## Shear modulus and mean nearest-neighbour distance across crystals of four elements

Below are shear modulus and mean nearest-neighbour distance of 10 crystals of four elements, calculated with SevenNet-l3i5 using SevenNet.

```
crystal,structure,shear modulus (GPa),mean nearest-neighbour distance (Å)
Rb2Cd8AsP5,P2/m,16,2.740
Sr2TiPbO6,P4mm,29,2.111
LaAl2Cu3O6,C2/m,54,1.918
Li3Mg2In2Ni,P-4m2,17,2.783
HfTi2TaO8,Cmmm,88,2.009
MgZnCd2S4,P3m1,18,2.456
Sr2AgAuO4,C2/m,29,2.192
Zn2GePbO6,R3,60,1.984
Mg2GaIn3O8,R-3m,58,2.068
Zr2Nb2ReW,C2/m,43,2.882
```

A higher shear modulus usually goes with a smaller mean nearest-neighbour distance. Zr2Nb2ReW breaks the pattern relative to MgZnCd2S4, with a higher shear modulus (43 GPa vs 18 GPa) but a larger mean nearest-neighbour distance (2.882 Å vs 2.456 Å). The mean nearest-neighbour distance ranges from 1.918 Å for LaAl2Cu3O6 to 2.882 Å for Zr2Nb2ReW.